## Crystals of space group P6_3mc that contain tellurium: lattice parameter a and density

The lattice parameter a and density were calculated for 7 crystals of space group P6_3mc that contain tellurium. The method is PET-OMat-S+D3(BJ). The program is UPET. The mean atomic mass comes from the formula, not from the calculations.

| crystal | a (Å) | mean atomic mass (u) | density (g/cm³) |
|---|---|---|---|
| WTeSe | 3.3933 | 130 | 9.790 |
| WTeS | 3.3270 | 114 | 9.233 |
| HgTe | 4.6306 | 164 | 7.747 |
| MoTeSe | 3.3898 | 101 | 7.685 |
| BiTeI | 4.3463 | 154 | 6.872 |
| BiTeCl | 4.2667 | 124 | 6.295 |
| GaTe | 4.0939 | 99 | 5.493 |

Crystals with a higher mean atomic mass mostly have a larger lattice parameter a. One exception is WTeS. It has a higher mean atomic mass than GaTe (114 u against 99 u), but a smaller lattice parameter a (3.3270 Å against 4.0939 Å). The lattice parameter a is largest for HgTe (4.6306 Å) and smallest for WTeS (3.3270 Å).